Density, volume per atom and band gap of crystals of space group Amm2 that contain sulfur

The density, volume per atom and band gap below were calculated for 10 crystals of space group Amm2 that contain sulfur with PBEsol, using VASP.

```
crystal       density (g/cm³)  volume per atom (Å³)  band gap (eV)
MgCd3Se2S2              4.676                25.908           1.08
Cu5PS4Cl2               4.571                16.584           1.25
Mg3CdS4                 2.698                24.126           2.47
MgZn3Se2S2              4.250                21.611           1.67
Cs2Y2Hg2Se5S            5.895                29.851           1.43
Cd2Hg2TeSeS2            6.600                28.200           0.00
Sn5PbSe2S4              6.038                24.912           0.00
Zn3CdSeS3               4.707                21.332           1.03
MgHg3Se2S2              6.648                26.482           0.00
Cd2SeSO8                4.658                13.779           2.19
```

MgHg3Se2S2 tops the table in density with 6.648 g/cm³, while Mg3CdS4 is at the bottom with 2.698 g/cm³. Density and band gap mostly run opposite: a higher density usually comes with a smaller band gap. Cs2Y2Hg2Se5S and MgCd3Se2S2 are an exception. With 5.895 g/cm³ against 4.676 g/cm³, Cs2Y2Hg2Se5S has the higher density, yet its band gap of 1.43 eV is larger than the 1.08 eV of MgCd3Se2S2. The density of MgCd3Se2S2 and of Cd2SeSO8 is almost equal, 4.676 g/cm³ and 4.658 g/cm³, yet the band gap differs clearly, 1.08 eV against 2.19 eV. The 3 crystals that contain mercury have a mean density of 6.381 g/cm³, the others one of 4.514 g/cm³.